This table holds calculated elastic constant C12, minimum optical phonon frequency and band gap for 10 crystals of three elements. The method was LDA, and the program was VASP.

| crystal | C12 (GPa) | min. optical phonon at Γ (cm⁻¹) | band gap (eV) |
|---|---|---|---|
| Ta2VN3 (R32) | 236 | 233 | 0.0 |
| NiRuSi (half-Heusler) | 219 | 228 | 0.0 |
| Cs2ICl (R-3m) | 9 | 53 | 3.8 |
| TiTaCo6 (P4/mmm) | 217 | 146 | 0.0 |
| ScHg3C (Pm-3m) | 74 | −55 | 0.0 |
| NaYS2 (R-3m) | 32 | 136 | 2.0 |
| Li2MgPb (Heusler) | 30 | 137 | 0.0 |
| AlIn3O6 (R3) | 168 | 138 | 1.9 |
| MgBe2N2 (P-3m1) | 76 | 337 | 4.2 |
| Li2AlAg (Heusler) | 52 | 145 | 0.0 |

A higher elastic constant C12 usually goes with a higher minimum optical phonon frequency in this table. The trend fails for ScHg3C against Li2MgPb. Elastic constant C12: 74 GPa and 30 GPa. Minimum optical phonon frequency: −55 cm⁻¹ and 137 cm⁻¹. The minimum optical phonon frequency of ScHg3C is lower despite the higher elastic constant C12. NiRuSi and MgBe2N2 are another exception. NiRuSi has the higher elastic constant C12, 219 GPa against 76 GPa. Yet its minimum optical phonon frequency is lower, 228 cm⁻¹ against 337 cm⁻¹. Measured band gaps are usually larger than those calculated with LDA. Negative entries in the table are imaginary frequencies. Such a mode shows that the structure is not stable as given.